**Calculated band gaps for crystals of space group R3m that contain nitrogen**

The band gaps below were calculated for 10 crystals of space group R3m that contain nitrogen with G0W0@PBEsol, using VASP 6.6.1. All crystal structures had been relaxed with another method, PBEsol, before these runs. Mean atomic masses come from the formulas, not from the calculations.

\begin{tabular}{lrr}
\hline
crystal & mean atomic mass (u) & band gap (eV) \\
\hline
NaCNO & 16.3 & 7.6 \\
MgSiN2 & 20.1 & 3.1 \\
GaBN2 & 27.1 & 4.1 \\
ZnSiN2 & 30.4 & 2.0 \\
GaAlN2 & 31.2 & 4.1 \\
MgGeN2 & 31.2 & 1.3 \\
AgCNO & 37.5 & 3.5 \\
InBN2 & 38.4 & 1.7 \\
InAlN2 & 42.5 & 1.8 \\
GaInN2 & 53.1 & 0.9 \\
\hline
\end{tabular}

Where the mean atomic mass is higher, the band gap is usually smaller. GaAlN2 goes against this: its mean atomic mass is higher than that of MgSiN2 (31.2 u against 20.1 u), yet its band gap is larger (4.1 eV against 3.1 eV).